Change in volume per atom, maximum gap near the Fermi level and distance to the site's neighbours across point defects in crystals that contain sulfur

Here is a table of 15 point defects in crystals that contain sulfur with their change in volume per atom, maximum gap near the Fermi level and distance to the site's neighbours, all calculated with r2SCAN+D3(BJ) in the unnamed plane-wave code.

```
crystal	crystal structure	defect	change in volume (%)	max. gap near the Fermi level (eV)	mean distance to neighbours (Å)
MoS2	P6_3/mmc	12.5% Hf	2.0	0.300	2.476
GaCuHg2S4	I-4	10% Ag	-0.6	0.399	2.527
S	P3_221	Co-doped, cell of 27 atoms	-1.5	0.719	2.212
As2S3	C2/m	Se-doped, cell of 30 atoms	1.5	0.725	2.572
Zr2SN2	P6_3/mmc	12.5% As	0.7	0.788	3.005
WS2	R3m	12.5% Sb	3.5	1.000	2.746
GeS2	P4_2/nmc	Br-doped, cell of 24 atoms	3.2	1.039	2.567
Al8Se5S3	P3m1	Sn-doped, cell of 48 atoms	0.0	1.140	2.632
SnS2	CdI2 type	B-doped, cell of 27 atoms	-1.4	1.167	2.359
HfS3	P2_1/m	Te-doped, cell of 32 atoms	2.5	1.182	2.837
Sc2S3	Fddd	Se-doped, cell of 40 atoms	0.6	1.271	2.664
CuCSN	R3m	12.5% Cd	4.2	1.465	2.205
CdS	wurtzite	Lu-doped, cell of 36 atoms	1.6	1.759	2.546
Ga2S3	P6_1	Al-doped, cell of 30 atoms	-0.1	2.429	2.261
Hg3Bi2S2Cl8	C2/m	25% Pb	-0.3	3.043	2.833
```

The change in volume per atom is largest for CuCSN with 12.5% Cd, with 4.2 %, and smallest for Co-doped S, with -1.5 %. Comparing the change in volume per atom with the distance to the site's neighbours across the table, no obvious trend shows up.